Results for crystals of four elements, band gap, effective hole mass and effective electron mass

For 14 crystals of four elements I computed the band gap, effective hole mass and effective electron mass with TPSS in VASP 6.6.1, and the results are collected in the table below. These calculations start from structures that had already been relaxed with r2SCAN. The mean atomic mass does not depend on the calculations at all, as it is fixed by the formula.

```
crystal            band gap (eV)  hole mass (mₑ)  mean atomic mass (u)  electron mass (mₑ)
Al3In3WO12 (R3)              3.0           6.785                 42.17                0.35
Mg4SiGeO8 (P3m1)             4.2           3.688                 23.28                0.42
Ta2NbVO10 (Pm)               1.5           2.499                 47.55                1.72
Hf2NbAlO8 (I-4)              3.1           2.116                 50.41                1.47
ZrHfGe2O8 (P2)               3.3           1.587                 45.25                0.46
La2LuAlO6 (C2/m)             3.9           1.327                 57.58                0.99
Si2GeSnO8 (Imm2)             2.9           1.321                 31.29                0.31
Mg3Be2CdTe6 (Cm)             2.4           0.435                 80.75                0.18
Ge4SnTe2S3 (R3m)             0.4           0.395                 76.06                0.28
Al5InP4N2 (Pm)               0.6           0.364                 33.47                0.22
MgZnCd2Te4 (Cm)              1.3           0.253                103.11                0.11
Cd6Te4SeS (P3)               0.6           0.215                107.99                0.08
Al5Ga3Sb2As6 (Cm)            0.8           0.164                 64.82                0.09
Ga5InAs5P (Cm)               0.6           0.098                 72.42                0.04
```

- On the whole, a larger effective hole mass goes along with a larger effective electron mass in this set.
- This does not hold for Al3In3WO12 and Hf2NbAlO8: the effective hole mass of Al3In3WO12 is larger (6.785 mₑ compared with 2.116 mₑ), but its effective electron mass is smaller, 0.35 mₑ against 1.47 mₑ.
- For the 7 crystals that contain oxygen, the mean effective electron mass is 0.82 mₑ. The rest of the table averages 0.14 mₑ.